The following values of change in volume per atom and maximum atomic spin moment were obtained from PBEsol calculations in the unnamed plane-wave code for 9 cobalt-doped crystals that contain platinum.

```
crystal       crystal structure                      defect  change in volume (%)  max. spin moment of an atom (μB)
Fe3Ni4Pd3Pt2               P2/m  Co-doped, cell of 24 atoms                  −1.7                             3.072
MnFeNi5Pt                  Immm  Co-doped, cell of 32 atoms                  −1.7                             3.118
Ti2PdPt9                 P4/mmm  Co-doped, cell of 24 atoms                  −1.2                             1.318
Al2Cu3Pt5                  C2/m  Co-doped, cell of 30 atoms                  −1.1                             1.589
Cu3Pt                Cu3Au type  Co-doped, cell of 32 atoms                  −1.0                             1.574
FePt3                    P4/mmm  Co-doped, cell of 32 atoms                  −1.0                             3.295
Ag3Pt                Cu3Au type  Co-doped, cell of 32 atoms                  −0.5                             1.863
MnPt3                Cu3Au type  Co-doped, cell of 32 atoms                  −0.2                             3.790
FeNi6Pt                   Fm-3m  Co-doped, cell of 32 atoms                  −0.2                             2.970
```

No clear connection between the maximum atomic spin moment and the change in volume per atom can be seen among these crystals.